# Crystals that contain iridium: density of states near the Fermi level and formation energy

The following table gives calculated values of density of states near the Fermi level and formation energy for 9 crystals that contain iridium. All calculations used AM05 and were run in VASP 6.6.1. These results say nothing about whether each crystal can be made, and some of the crystals are known only from calculations.

<table>
<tr><th>crystal</th><th>structure</th><th>DOS within 0.2 eV of the Fermi level (states/eV per atom)</th><th>formation energy (eV/atom)</th></tr>
<tr><td>PtIrSi2</td><td>Pmc2_1</td><td>0.15</td><td>−0.8112</td></tr>
<tr><td>NiPtIr2Si4</td><td>Pm</td><td>0.23</td><td>−0.7421</td></tr>
<tr><td>Ta6RhIr</td><td>Pm-3</td><td>0.46</td><td>−0.3969</td></tr>
<tr><td>IrRuSiGe</td><td>P4mm</td><td>0.47</td><td>−0.3969</td></tr>
<tr><td>Al4Ni3Cu2Ir</td><td>P3m1</td><td>0.51</td><td>−0.3605</td></tr>
<tr><td>LaIrGe</td><td>I4_1md</td><td>0.54</td><td>−0.7973</td></tr>
<tr><td>IrRuSi4</td><td>P4/mmm</td><td>0.59</td><td>−0.4377</td></tr>
<tr><td>Mn2CoIrGe2</td><td>P-6m2</td><td>0.72</td><td>−0.1848</td></tr>
<tr><td>TaNbIrRu5</td><td>Pmm2</td><td>1.02</td><td>−0.2485</td></tr>
</table>

The density of states near the Fermi level and the formation energy tend to rise together: where the density of states near the Fermi level is higher, the formation energy is usually higher too. An exception: LaIrGe has a higher density of states near the Fermi level than Ta6RhIr (0.54 states/eV per atom and 0.46 states/eV per atom), but the formation energy of LaIrGe, −0.7973 eV/atom, is lower than that of Ta6RhIr, −0.3969 eV/atom. The highest density of states near the Fermi level in the table belongs to TaNbIrRu5, with 1.02 states/eV per atom. The lowest belongs to PtIrSi2, with 0.15 states/eV per atom. For the 4 entries that contain silicon, the density of states near the Fermi level averages 0.36 states/eV per atom. For all other entries it averages 0.65 states/eV per atom.